We calculated the minimum direct gaps of 15 crystals that contain sodium. The method was r2SCAN, and the program was Quantum ESPRESSO. The results are in the table. We did not relax the structures here. That had been done earlier with PBEsol. The mean atomic mass was not a result of the calculations. It followed from the formula. These calculations did not show whether every crystal here can be made. Some exist only on paper.

```
crystal       structure  minimum direct gap (eV)  mean atomic mass (u)
NaCu3S2            C2/m                      0.8                    46
Na2O              Pn-3m                      1.0                    21
NaZnP            P4/nmm                      1.3                    40
KNaZrN2           P-4m2                      2.0                    36
NaAgF2           P4/mmm                      2.6                    42
Na2La2Ti3O10     I4/mmm                      2.8                    37
Na3TaNb2O9           Cm                      2.9                    39
BaNaZrNbO6        F-43m                      2.9                    44
CsNaS            P4/nmm                      3.2                    63
NaVO3              C2/c                      3.7                    24
NaAgCl2          P4/mmm                      4.0                    50
NaI           rock salt                      4.5                    75
NaSi2N3          Cmc2_1                      4.9                    20
Na6ICl5            Cmmm                      5.3                    37
KNa2Cl3            Immm                      5.8                    32
```

- Knowing the mean atomic mass did not help to predict the minimum direct gap here. The two were not clearly related.
- The mean minimum direct gap was 5.0 eV for the 3 crystals that contain chlorine. It was 2.7 eV for all other crystals.
- The minimum direct gap was largest for KNa2Cl3 (5.8 eV) and smallest for NaCu3S2 (0.8 eV).